For 6 crystals of space group Pm-3m that contain chlorine, MACE calculations at the MACE-MPA-0 level give the lattice parameter a and density shown below. Mean atomic mass comes from the formula, not from the calculations.

| crystal | a (Å) | density (g/cm³) | mean atomic mass (u) |
|---|---|---|---|
| Na4Br3Cl | 5.97 | 2.86 | 46 |
| Na4ClF3 | 5.10 | 2.31 | 23 |
| Li4ClF3 | 4.47 | 2.23 | 15 |
| Na4Cl3F | 5.55 | 2.11 | 27 |
| Li4Cl3F | 5.02 | 2.02 | 19 |
| Li3ClO | 3.92 | 2.00 | 14 |

- Every crystal holds the same rank in mean atomic mass as in lattice parameter a.
- The largest lattice parameter a belongs to Na4Br3Cl (5.97 Å), the smallest to Li3ClO (3.92 Å).
- For the 3 crystals that contain sodium, the mean lattice parameter a comes to 5.54 Å. The remaining crystals give 4.47 Å.